**Calculated Debye temperature, linear thermal expansion coefficient at 300 K and formation energy of crystals of three elements**

Each of the 10 crystals of three elements below appears with its Debye temperature, linear thermal expansion coefficient at 300 K and formation energy, computed with PBEsol in Quantum ESPRESSO 7.5.

| crystal | structure | elastic Debye temperature (K) | linear thermal expansion at 300 K (×10⁻⁶/K) | formation energy (eV/atom) |
|---|---|---|---|---|
| Ba3PbF8 | Pm-3m | 263.22 | 22 | -3.501 |
| Cs3BrCl2 | P-3m1 | 152.52 | 51 | -1.990 |
| K2BrCl | P4/mmm | 199.54 | 39 | -1.874 |
| KNa3O2 | Pn-3m | 323.43 | 33 | -1.115 |
| ZrPdSi | Pnma | 470.19 | 8 | -1.087 |
| MgCdTe2 | P3m1 | 164.95 | 4 | -0.591 |
| TaGaRu2 | Heusler | 429.81 | 6 | -0.565 |
| TiNb3H8 | Pm-3m | 593.99 | 4 | -0.424 |
| ReTeS | F-43m | 268.67 | 6 | -0.415 |
| TaAl2B6 | R-3m | 765.80 | 8 | -0.252 |

In general, a higher formation energy goes with a smaller linear thermal expansion coefficient at 300 K in this table, though not in every case. One case against the tendency: TaAl2B6, with a higher formation energy than MgCdTe2 (-0.252 eV/atom against -0.591 eV/atom), has a linear thermal expansion coefficient at 300 K of 8 ×10⁻⁶/K, which is larger than the 4 ×10⁻⁶/K of MgCdTe2.